### Table of films with (100) faces with their density of states near the Fermi level and work function

Below you'll find density of states near the Fermi level and work function for 10 films with (100) faces. These are calculated values (LDA, run in PySCF). Structural relaxation was done separately, with PBEsol, before any of these values were calculated.

```
crystal,crystal structure,film,DOS within 0.2 eV of the Fermi level (states/eV per atom),work function (eV)
SmRuSi(100),P4/nmm,4.2 Å,2.2,3.53
Hf3Ge2(100),P4/mbm,3.5 Å,1.3,4.24
Sn(100),I4_1/amd,11.7 Å,0.5,4.37
LaIrSi3(100),I4mm,8.5 Å,0.5,4.40
LaSbTe(100),P4/nmm,10.9 Å,0.4,4.55
W4Mo(100),C2/m,6.4 Å,1.0,4.71
CuAg2Sn(100),Pmn2_1,9.2 Å,0.3,4.86
Ge2SnPb(100),Pmn2_1,6.6 Å,0.4,4.97
IrSi(100),Pnma,5.5 Å,0.9,4.97
RuB2(100),Pmmn,7.1 Å,0.3,5.27
```

At the top end for work function is RuB2(100) with 5.27 eV. At the bottom is SmRuSi(100) with 3.53 eV. There is a general tendency for the work function to be smaller where the density of states near the Fermi level is higher, with some exceptions. A case that breaks the pattern is IrSi(100). Its density of states near the Fermi level is higher than that of LaSbTe(100) (0.9 states/eV per atom vs. 0.4 states/eV per atom), and still its work function is larger, 4.97 eV against 4.55 eV for LaSbTe(100). The same thing happens with W4Mo(100) and Sn(100). The density of states near the Fermi level of W4Mo(100) is higher than that of Sn(100) (1.0 states/eV per atom vs. 0.5 states/eV per atom), yet its work function is larger (4.71 eV vs. 4.37 eV).